Calculated mean nearest-neighbour distance, formation energy and elastic constant C11 for crystals of three elements

The table below lists 19 crystals of three elements with their mean nearest-neighbour distance, formation energy and elastic constant C11, all calculated with PET-OMAD-S in UPET 0.3.1.

| crystal | structure | mean nearest-neighbour distance (Å) | formation energy (eV/atom) | C11 (GPa) |
|---|---|---|---|---|
| Na4MgCd | I422 | 3.1775 | 0.02 | 15 |
| Cs2SnI6 | Fm-3m | 3.1373 | −1.08 | 16 |
| BaInAs | P6_3/mmc | 3.0349 | −0.63 | 48 |
| CsLaSe2 | R-3m | 3.1694 | −1.69 | 51 |
| In5Sb3As2 | I-4m2 | 2.7257 | −0.11 | 80 |
| Ga7Sb4As3 | R3m | 2.5227 | −0.18 | 97 |
| Mg2Cd3Ag3 | P-6m2 | 2.9336 | −0.15 | 113 |
| Si7GeSn2 | R3m | 2.3972 | 0.10 | 123 |
| AlGa3P4 | P-4m2 | 2.3575 | −0.44 | 147 |
| TiAl2Ru | F-43m | 2.6460 | −0.53 | 172 |
| Zn3Al2Pt3 | R3m | 2.4901 | −0.46 | 182 |
| HfTaSi | P4/nmm | 2.7059 | −0.70 | 185 |
| TaNb5As6 | P-6m2 | 2.6101 | −0.72 | 208 |
| SrGa2Pt3 | P6/mmm | 2.6736 | −0.86 | 210 |
| Nb4SeS3 | P-6m2 | 2.5131 | −0.99 | 217 |
| SrAl2C2 | P-3m1 | 2.2321 | −0.12 | 244 |
| TiV2N | P4/nmm | 2.1117 | −1.00 | 327 |
| Ga3AlN4 | P3m1 | 1.9253 | −0.83 | 342 |
| HfZnN2 | I4_1/amd | 2.1825 | −1.06 | 412 |

The elastic constant C11 ranges from 15 GPa for Na4MgCd up to 412 GPa for HfZnN2. There is a general tendency for the mean nearest-neighbour distance to be smaller in crystals whose elastic constant C11 is higher. An exception appears with SrGa2Pt3 and Si7GeSn2. The mean nearest-neighbour distance of SrGa2Pt3 is larger (2.6736 Å, against 2.3972 Å for Si7GeSn2), even though SrGa2Pt3 has the higher elastic constant C11 (210 GPa, against 123 GPa). For the 3 crystals that contain nitrogen, the mean elastic constant C11 comes to 360 GPa. The remaining crystals average 132 GPa.